The table below gives calculated values of the density of states near the Fermi level and density for 12 crystals that contain vanadium. All calculations used r2SCAN as implemented in GPAW.

| crystal | structure | DOS within 0.2 eV of the Fermi level (states/eV per atom) | density (g/cm³) |
|---|---|---|---|
| VH | rock salt | 0.78 | 5.64 |
| V2H | C222 | 0.65 | 5.81 |
| VC | rock salt | 0.54 | 5.82 |
| ZrV2 | cubic Laves | 2.11 | 6.43 |
| V2CoSe4 | C2/m | 0.63 | 6.69 |
| V3Ga | Cmmm | 0.93 | 6.71 |
| VCo | CsCl type | 0.50 | 7.49 |
| VWSi2Ge2 | P4/mmm | 0.33 | 8.67 |
| VCo3 | Cu3Au type | 0.64 | 8.92 |
| HfVSi | P4/nmm | 0.41 | 8.93 |
| Hf2TaVSi4 | Pmmm | 0.45 | 9.17 |
| Ta2VWN4 | P3m1 | 0.24 | 13.45 |

Crystals with a higher density tend to have a lower density of states near the Fermi level. For V3Ga and VC, the trend does not hold: the density is 6.71 g/cm³ for V3Ga and 5.82 g/cm³ for VC, whereas the density of states near the Fermi level is 0.93 states/eV per atom and 0.54 states/eV per atom, respectively, so the density of states near the Fermi level of V3Ga is higher. At 2.11 states/eV per atom, the density of states near the Fermi level of ZrV2 is the highest in the table. That of Ta2VWN4, 0.24 states/eV per atom, is the lowest.